## The effective electron mass and band gap of crystals of space group Pm

For this report, the effective electron mass and band gap of 8 crystals of space group Pm were calculated with MS2 using VASP 6.6.1, and the results are collected in the following table. The geometries were not relaxed as part of these calculations, but had been relaxed beforehand with PBE. The column for mean atomic mass follows from the formula alone and is therefore not a calculated result.

\begin{tabular}{lrrr}
\hline
crystal & mean atomic mass (u) & electron mass (mₑ) & band gap (eV) \\
\hline
La2LuYO6 & 64 & 1.27 & 4.1 \\
La2YScO6 & 51 & 0.65 & 3.6 \\
Zr2Si2GeSnN8 & 39 & 0.55 & 2.1 \\
La2YAlO6 & 49 & 0.55 & 3.4 \\
Si2GeN4 & 26 & 0.37 & 3.7 \\
ZrSi2GeSn2N8 & 41 & 0.29 & 1.5 \\
AlInAsP & 62 & 0.11 & 1.2 \\
Ga3InN4 & 48 & 0.09 & 0.8 \\
\hline
\end{tabular}

- The effective electron mass ranges from 0.09 mₑ for Ga3InN4, which has the smallest effective electron mass, up to 1.27 mₑ for La2LuYO6, which has the largest effective electron mass.
- Crystals with a larger effective electron mass tend to have a larger band gap as well, although this is a general tendency and not a strict rule.
- Zr2Si2GeSnN8 does not follow this trend, however: its effective electron mass is larger than that of Si2GeN4 (0.55 mₑ against 0.37 mₑ), yet its band gap, 2.1 eV, is smaller than the 3.7 eV of Si2GeN4.
- Among the 3 crystals that contain lanthanum, the effective electron mass averages 0.82 mₑ, whereas the other crystals average 0.28 mₑ.